A table of volume per atom and formation energy for crystals that contain sulfur

For this table we took 11 crystals that contain sulfur and ran PBEsol+D3 calculations in SIESTA 5.4.2 to get their volume per atom and formation energy. The mean atomic mass in the table was not a calculated result. It followed directly from the formula. Calculations of this sort did not show which of these crystals can be made, and some of them have only ever existed on paper.

```
crystal,volume per atom (Å³),mean atomic mass (u),formation energy (eV/atom)
AlGaCu2S4 (I-4),18.1,44.0,-0.81
Li2CdSnS4 (I-42m),21.7,46.7,-0.98
ZnCd3SeS3 (R3m),23.2,72.2,-0.72
Ga4Se3S (R3m),23.5,68.5,-0.63
CdHg2S3 (Cm),24.6,101.6,-0.46
MgCd3Se2S2 (P3m1),25.1,72.9,-0.81
Cd5Se2S3 (R3m),25.7,81.6,-0.63
Cd2SeS (Cm),25.8,84.0,-0.63
Ga4Te2SeS (P3m1),26.3,80.6,-0.44
Al4Te2SeS (P3m1),26.7,59.3,-0.50
In4Te2SeS (P3m1),31.3,103.2,-0.40
```

Looking down the formation energy column, In4Te2SeS came out on top with −0.40 eV/atom, while Li2CdSnS4 was at the other end with −0.98 eV/atom. Crystals whose formation energy was higher usually had a volume per atom that was larger as well, with some exceptions.

CdHg2S3 and Cd2SeS were among the cases that broke the trend. With −0.46 eV/atom, CdHg2S3 had a formation energy that was higher than the −0.63 eV/atom of Cd2SeS, and still its volume per atom of 24.6 Å³ was smaller than the 25.8 Å³ of Cd2SeS. When we split the table, the 3 crystals that contain tellurium averaged a formation energy of −0.45 eV/atom and the rest one of −0.71 eV/atom. In the series Al4Te2SeS −0.50 eV/atom, Ga4Te2SeS −0.44 eV/atom, In4Te2SeS −0.40 eV/atom, where only one element changed down a group, the formation energy went up each time.